Calculated surface energy, mean nearest-neighbour distance and electron affinity of films with (010) faces

The table lists the surface energy, mean nearest-neighbour distance and electron affinity of 10 films with (010) faces, as calculated with PBEsol in VASP 6.6.1.

| crystal | crystal structure | film | surface energy (J/m²) | mean nearest-neighbour distance (Å) | electron affinity (eV) |
|---|---|---|---|---|---|
| SiGeO4(010) | Pc | 14.1 Å | 1.53 | 1.6467 | 5.048 |
| HfTiO4(010) | P2_12_12 | 5.1 Å | 1.20 | 1.8564 | 3.779 |
| MgZnO2(010) | Cm | 8.2 Å | 1.27 | 1.9218 | 3.640 |
| Zn2CdO3(010) | Imm2 | 15.0 Å | 0.97 | 1.9775 | 5.554 |
| ScOF(010) | P2_1/c | 10.2 Å | 2.05 | 2.0194 | 1.135 |
| Sc2InN3(010) | Immm | 6.8 Å | 1.12 | 2.2189 | 2.999 |
| GaIn2SbAs2(010) | Cm | 6.4 Å | 0.54 | 2.5529 | 4.588 |
| Sb4Te5Se(010) | Cm | 4.2 Å | 0.26 | 2.7223 | 3.602 |
| Bi3SbTe3Se3(010) | Cm | 8.5 Å | 0.42 | 2.7357 | 4.103 |
| SrCl2(010) | Pnnm | 13.3 Å | 0.26 | 2.8321 | 2.498 |

The mean nearest-neighbour distance is largest for SrCl2(010) and smallest for SiGeO4(010), with values of 2.8321 Å and 1.6467 Å respectively. Where the mean nearest-neighbour distance is larger, the surface energy is usually lower. One exception is given by ScOF(010) and HfTiO4(010), with values of mean nearest-neighbour distance of 2.0194 Å and 1.8564 Å and values of surface energy of 2.05 J/m² and 1.20 J/m². Here the crystal with the larger mean nearest-neighbour distance, ScOF(010), has the higher surface energy.